### Tellurium vacancies: defect formation energy and gap between filled and empty levels

The table below lists defect formation energy and gap between filled and empty levels for 11 tellurium vacancies. All values were calculated with PBEsol in GPAW.

```json
[
  {"crystal": "MgTe", "crystal structure": "wurtzite", "defect": "Te vacancy, cell of 35 atoms", "defect formation energy (eV)": 3.420, "gap between filled and empty levels (eV)": 1.561},
  {"crystal": "ZnTe", "crystal structure": "wurtzite", "defect": "Te vacancy, cell of 35 atoms", "defect formation energy (eV)": 3.193, "gap between filled and empty levels (eV)": 1.451},
  {"crystal": "Mg4TeSe3", "crystal structure": "P3m1", "defect": "Te vacancy, cell of 31 atoms", "defect formation energy (eV)": 2.892, "gap between filled and empty levels (eV)": 1.137},
  {"crystal": "CdTe", "crystal structure": "I-4m2", "defect": "Te vacancy, +0.75% biaxial strain in the (001) plane, cell of 31 atoms", "defect formation energy (eV)": 2.633, "gap between filled and empty levels (eV)": 1.089},
  {"crystal": "MgZn2Cd3Te6", "crystal structure": "P3m1", "defect": "Te vacancy (site 4 of 6), cell of 35 atoms", "defect formation energy (eV)": 2.635, "gap between filled and empty levels (eV)": 0.744},
  {"crystal": "Ge2Sb4Te5Se3", "crystal structure": "–", "defect": "Te vacancy (site 1 of 5), sheet, cell of 27 atoms", "defect formation energy (eV)": 1.486, "gap between filled and empty levels (eV)": 0.262},
  {"crystal": "ScBiTe2Se", "crystal structure": "–", "defect": "Te vacancy (next to 1 Bi and 2 Sc), sheet, cell of 19 atoms", "defect formation energy (eV)": 2.031, "gap between filled and empty levels (eV)": 0.143},
  {"crystal": "Ge5Te3S2", "crystal structure": "Cm", "defect": "Te vacancy (site 1 of 3), cell of 29 atoms", "defect formation energy (eV)": 2.251, "gap between filled and empty levels (eV)": 0.092},
  {"crystal": "CrGeTe3", "crystal structure": "–", "defect": "Te vacancy, sheet, cell of 29 atoms", "defect formation energy (eV)": 1.581, "gap between filled and empty levels (eV)": 0.081},
  {"crystal": "Ge3SnTe4", "crystal structure": "Cm", "defect": "Te vacancy (site 1 of 3), cell of 23 atoms", "defect formation energy (eV)": 1.870, "gap between filled and empty levels (eV)": 0.000},
  {"crystal": "GeSnTeS", "crystal structure": "R3m", "defect": "Te vacancy, cell of 27 atoms", "defect formation energy (eV)": 1.947, "gap between filled and empty levels (eV)": 0.000}
]
```

Crystals with a higher defect formation energy mostly have a larger gap between filled and empty levels as well. It is a tendency, not a strict rule. Compare the Te vacancy in GeSnTeS with the Te vacancy in Ge2Sb4Te5Se3. The Te vacancy in GeSnTeS has the higher defect formation energy of the two, 1.947 eV against 1.486 eV. Its gap between filled and empty levels is still smaller, 0.000 eV against 0.262 eV. The Te vacancy in MgTe comes out with the highest defect formation energy, 3.420 eV. At the other end is the Te vacancy in Ge2Sb4Te5Se3, with 1.486 eV. All defects here are neutral, and the energies assume atoms are exchanged with the pure elements.